Formation energy and net spin moment per atom of crystals that contain palladium

For 10 crystals that contain palladium I have computed the formation energy and net spin moment per atom with PBEsol, using VASP. The results are collected in the table below.

| crystal | structure | formation energy (eV/atom) | net moment per atom (μB) |
|---|---|---|---|
| Mn2PdPt | C2/m | 0.000 | 2.05 |
| Fe12PdPt3 | I4/mmm | -0.005 | 2.02 |
| Fe3NiPdPt | Amm2 | -0.097 | 1.61 |
| FePd | WC type | 0.046 | 1.56 |
| FeCo3Ni3Pd2 | P31m | 0.047 | 1.15 |
| FeCoPd4 | Cm | -0.013 | 1.05 |
| Co3Ni3Pd4 | Cm | 0.060 | 0.89 |
| Ni3Pd | Pmmn | 0.056 | 0.58 |
| Ni3Pd2 | Immm | 0.049 | 0.54 |
| CePdBi | half-Heusler | -0.787 | 0.33 |

I can see no clear relation between net spin moment per atom and formation energy in this table. Of the crystals in the table, Co3Ni3Pd4 has the highest formation energy, 0.060 eV/atom, and CePdBi the lowest, -0.787 eV/atom.